Formation energies for a set of crystals of space group Imma that contain sulfur

Listed are 7 crystals of space group Imma that contain sulfur together with their formation energies. The values were calculated in VASP 6.6.1 with PBEsol. The mean atomic mass is included for reference. It is derived from the composition, not calculated.

| crystal | mean atomic mass (u) | formation energy (eV/atom) |
|---|---|---|
| Al2CuS2O2 | 31 | -1.50 |
| CoCu2S4 | 45 | -0.30 |
| TiSnS4 | 49 | -0.82 |
| ZrSnS4 | 56 | -0.93 |
| WMoS3O | 65 | -0.73 |
| HfSnS4 | 71 | -0.95 |
| HfWS4 | 82 | -1.03 |

- At the upper end of the formation energy values stands CoCu2S4, with -0.30 eV/atom. At the lower end stands Al2CuS2O2, with -1.50 eV/atom.
- No consistent relation between the formation energy and the mean atomic mass can be seen in these data.
- In the series TiSnS4 -0.82 eV/atom, ZrSnS4 -0.93 eV/atom, HfSnS4 -0.95 eV/atom, in which one element is replaced by the next member of its group, the formation energy decreases at every step.